Mean nearest-neighbour distance and layer spacing in sheets that contain tellurium

This table covers 9 sheets that contain tellurium. It gives their mean nearest-neighbour distance and layer spacing, calculated with PET-MAD-S 1.6+D3(BJ). The program was UPET.

| crystal | form | mean nearest-neighbour distance (Å) | layer spacing (Å) |
|---|---|---|---|
| WTeS | 3 layers | 2.519 | 6.64 |
| W4TeS7 | 2 layers | 2.429 | 6.44 |
| AlGaTe2 | 3 layers | 2.569 | 8.50 |
| Sb2Te2Se | 2 layers | 2.945 | 10.10 |
| Ga2TeSe | turned 180°, Se over Te | 2.497 | 8.95 |
| Ga2Te2ICl | 4 layers | 2.447 | 7.64 |
| WMoTe2Se2 | 2 layers | 2.610 | 6.80 |
| SbAsTe2S | 3 layers | 2.840 | 9.88 |
| ScSbTeSe2 | turned 180°, Te over Se | 2.807 | 10.46 |

The mean nearest-neighbour distance and the layer spacing tend to rise together. A larger mean nearest-neighbour distance usually comes with a larger layer spacing. An exception: WMoTe2Se2 has a larger mean nearest-neighbour distance than Ga2TeSe (2.610 Å against 2.497 Å). Its layer spacing is smaller all the same (6.80 Å against 8.95 Å).

Split the table. The 3 crystals that contain antimony average 10.15 Å in layer spacing. The others average 7.50 Å. Of all entries, ScSbTeSe2 has the largest layer spacing: 10.46 Å. At the other end is W4TeS7, with 6.44 Å.